## Computed densities of states near the Fermi level, crystals of three elements

For 16 crystals of three elements, the densities of states near the Fermi level below were calculated with PBEsol+D3(BJ) in GPAW 26.7.0. All crystal structures had first been relaxed with PBE. Unlike the other columns, the mean atomic mass comes from the formula, not from the calculations.

```
crystal           DOS within 0.2 eV of the Fermi level (states/eV per atom)  mean atomic mass (u)
LiBC5 (Amm2)                                                           0.02                  11.1
BePbAs2 (R3m)                                                          0.13                  91.5
Ba2CuS3 (P-6)                                                          0.80                  72.4
Cu2BiSb (P-6m2)                                                        0.42                 114.5
CsNaAu2 (P4/mmm)                                                       0.08                 137.5
SrPbP (P-6m2)                                                          0.34                 108.6
Hg2PBr (R-3m)                                                          0.32                 128.0
CuAgS2 (P2_1/c)                                                        0.38                  58.9
AgAuBi2 (Immm)                                                         0.47                 180.7
Si2GeC (P3m1)                                                          0.24                  35.2
ZnCdTe2 (R-3m)                                                         0.49                 108.2
In2TeS (R-3m)                                                          0.52                  97.3
Ga2InBi3 (I-4m2)                                                       0.13                 146.9
Zn6AgAu (R-3m)                                                         0.22                  87.1
Ga3Ag3Sn2 (Pmm2)                                                       0.40                  96.3
InAuP2 (P-4m2)                                                         0.22                  93.4
```

Ba2CuS3 has the highest density of states near the Fermi level in the table, 0.80 states/eV per atom. LiBC5 has the lowest density of states near the Fermi level, 0.02 states/eV per atom. Across this table, mean atomic mass and density of states near the Fermi level vary without a clear connection. Those that contain sulfur, 3 in all, average 0.57 states/eV per atom in density of states near the Fermi level. The remaining crystals average 0.27 states/eV per atom.